Maximum gap near the Fermi level and maximum atomic spin moment for point defects in crystals that contain zinc

SIESTA calculations with vdW-DF-C09 give the maximum gap near the Fermi level and maximum atomic spin moment listed here for 8 point defects in crystals that contain zinc. All geometries come from an earlier relaxation with r2SCAN.

```
crystal	crystal structure	defect	max. gap near the Fermi level (eV)	max. spin moment of an atom (μB)
ZnS	zinc blende	Pd-doped, cell of 32 atoms	1.51	0.9
ZnF2	Pbcn	12.5% Cu	2.27	0.7
Mg3Zn2CdO6	P31m	Cu-doped, cell of 36 atoms	0.58	0.6
ScZnInO4	R3m	In vacancy, cell of 27 atoms	2.03	0.6
ScZnGaO4	R3m	Zn vacancy, cell of 27 atoms	2.49	0.5
ZnSiN2	Pna2_1	Cu-doped, cell of 32 atoms	2.84	0.5
Zn3SeS2	Cm	8.33% Sb	1.21	0.4
MgZnO2	R3m	Zn vacancy, cell of 27 atoms	2.11	0.3
```

No clear trend links the maximum gap near the Fermi level to the maximum atomic spin moment in these crystals. The maximum atomic spin moment is largest for Pd-doped ZnS, at 0.9 μB, and smallest for the Zn vacancy in MgZnO2, at 0.3 μB.